Computed values for crystals of the WC type: lattice parameter c and c-axis Drude plasma energy

Using the unnamed code with r2SCAN, the lattice parameter c and c-axis Drude plasma energy were calculated for 9 crystals of the WC type, and the results are gathered in the table.

```
crystal	c (Å)	c-axis Drude plasma energy (eV)
LiPd	4.128	3.5
NbS	3.314	7.2
InPd	4.124	8.3
MoGe	3.553	4.3
TaAs	3.452	2.3
LiAg	4.444	7.1
TaC	2.861	4.4
TiAl	4.626	3.6
TaP	3.316	2.6
```

- No obvious connection between the c-axis Drude plasma energy and the lattice parameter c emerges from these values.
- Of all entries, InPd shows the highest c-axis Drude plasma energy, 8.3 eV, and TaAs the lowest, 2.3 eV.
- NbS and LiAg have nearly the same c-axis Drude plasma energy (7.2 eV and 7.1 eV), yet their lattice parameter c values differ clearly, at 3.314 Å and 4.444 Å.